Listed below are 8 crystals of space group P4/mmm that contain oxygen together with their degree of spin polarisation near the Fermi level and mean nearest-neighbour distance. All values were obtained from PBEsol calculations performed in VASP 6.6.1.

| crystal | degree of spin polarisation (%) | mean nearest-neighbour distance (Å) |
|---|---|---|
| Sr2VAsO6 | 63 | 2.09 |
| Sr2VBiO6 | 69 | 2.12 |
| Sr2VPO6 | 47 | 1.98 |
| Sr2VSbO6 | 70 | 2.12 |
| Ba2ZrVO6 | 96 | 2.15 |
| La2MnSiO6 | 68 | 1.98 |
| Ca2TiRuO6 | 2 | 2.07 |
| YSc2TiO6 | 100 | 2.14 |

A larger mean nearest-neighbour distance goes, for most of the crystals, with a higher degree of spin polarisation near the Fermi level. Ca2TiRuO6 and La2MnSiO6 run against the tendency: with a mean nearest-neighbour distance of 2.07 Å against 1.98 Å, Ca2TiRuO6 has the larger mean nearest-neighbour distance, whereas its degree of spin polarisation near the Fermi level, 2 % against 68 %, is lower. The series Sr2VPO6 47 %, Sr2VAsO6 63 %, Sr2VSbO6 70 %, Sr2VBiO6 69 % shows the degree of spin polarisation near the Fermi level rising at some steps and falling at others.